Lattice parameter a, electronic permittivity and static permittivity of crystals of space group I-4 that contain sulfur

This table records the lattice parameter a, electronic permittivity and static permittivity obtained for 7 crystals of space group I-4 that contain sulfur. All values were calculated with PBE in the unnamed plane-wave code.

| crystal | a (Å) | electronic relative permittivity | static relative permittivity |
|---|---|---|---|
| Ga2CdS4 | 5.6439 | 5.9 | 9.54 |
| Ga2HgS4 | 5.6451 | 6.7 | 12.28 |
| Li2CdSiS4 | 5.6501 | 4.6 | 7.94 |
| ZnHgSiS4 | 5.7689 | 6.2 | 12.39 |
| LiZnPS4 | 5.8168 | 4.8 | 7.87 |
| ScPS4 | 6.0697 | 5.5 | 9.30 |
| YPS4 | 6.3118 | 6.0 | 13.60 |

No clear relation between static permittivity and lattice parameter a was seen in this table. Averaged over the 3 crystals that contain phosphorus, the lattice parameter a was 6.0661 Å. For the remaining crystals the mean was 5.6770 Å.